This table covers 9 point defects in crystals that contain oxygen. It shows the gap between filled and empty levels and maximum atomic spin moment of each. The values were computed with r2SCAN+rVV10, using VASP. Before these calculations, the structures had been relaxed with PBEsol.

```
crystal	crystal structure	defect	gap between filled and empty levels (eV)	max. spin moment of an atom (μB)
LiTaO3	Cmcm	Mo-doped, cell of 30 atoms	1.802	0.842
ScBO3	R-3c	Ge-doped, cell of 40 atoms	1.064	0.367
TiSiO4	P321	Ag-doped, cell of 36 atoms	0.674	0.844
TiSi3O8	Immm	P-doped, cell of 36 atoms	0.660	0.409
AlGaO3	–	Hg-doped, sheet, cell of 35 atoms	0.018	0.149
SnO2	P4_2/mnm	Sn vacancy, cell of 23 atoms	0.000	0.593
NaV3O8	P2_1/m	16.7% Hf	0.000	0.573
La2Ti2SiO9	C2/m	La vacancy (7-fold site), cell of 27 atoms	0.000	0.676
PaYO4	I4_1/amd	Li interstitial, cell of 25 atoms	0.000	0.273
```

The maximum atomic spin moment hardly differs between Mo-doped LiTaO3 and Ag-doped TiSiO4. It is 0.842 μB and 0.844 μB. The gap between filled and empty levels is clearly different, at 1.802 eV and 0.674 eV. In this table, the maximum atomic spin moment and the gap between filled and empty levels show no clear relation.